Maximum atomic spin moment and volume per atom calculated for crystals of four elements

Here we turn to 10 crystals of four elements, whose maximum atomic spin moment and volume per atom were calculated with PBE. All calculations were made in VASP, and the table below sets out the results.

```
crystal	structure	max. spin moment of an atom (μB)	volume per atom (Å³)
NaScMn2O6	I-42m	2.63	10.0
CaFe4HgO8	R3m	3.53	12.0
Ta2V2Ni2B	I-4m2	0.24	13.2
MnCu2SnO4	I-42m	4.20	13.5
Ca2Ni4Cu2P5	I4/mmm	0.00	14.2
MgCoPCl	I-4m2	1.76	18.1
Ti2V8MnBi5	I422	1.17	18.2
Hf9Fe3WP	P6_3/mmc	1.36	18.5
Mn3Pd2BiSb	Fd-3m	3.51	18.6
La2MnAl2Rh	P2_1/m	3.04	21.6
```

Between the maximum atomic spin moment and the volume per atom no clear relation can be seen in this table.